For 9 crystals that contain tungsten, the table gives density, density of states near the Fermi level and volume per atom. The values come from r2SCAN calculations run in GPAW.

| crystal | density (g/cm³) | DOS within 0.2 eV of the Fermi level (states/eV per atom) | volume per atom (Å³) |
|---|---|---|---|
| WGe2 (I4/mmm) | 12.1 | 0.203 | 15.1 |
| NbWSi3Ge (Cm) | 8.3 | 0.244 | 14.4 |
| TaW3Si5 (Cm) | 11.1 | 0.347 | 14.5 |
| Nb2W2Mo (Cm) | 13.0 | 0.491 | 16.6 |
| WS (WC type) | 12.4 | 0.816 | 14.4 |
| Nb3Al2W3 (Pmm2) | 11.3 | 0.853 | 16.3 |
| TaCo6W (P-6m2) | 13.0 | 0.888 | 11.5 |
| Ti3TaW4 (Cmmm) | 13.4 | 1.079 | 16.4 |
| TaW3 (Cu3Au type) | 18.1 | 1.294 | 16.8 |

On the whole, density of states near the Fermi level follows density: where the density is higher, the density of states near the Fermi level tends to be higher. WGe2 and TaW3Si5 go against this: WGe2 has the higher density of the two (12.1 g/cm³ against 11.1 g/cm³), yet its density of states near the Fermi level is lower, 0.203 states/eV per atom against 0.347 states/eV per atom. The mean density of states near the Fermi level is 0.902 states/eV per atom among the 4 crystals that contain tantalum and 0.521 states/eV per atom among the others.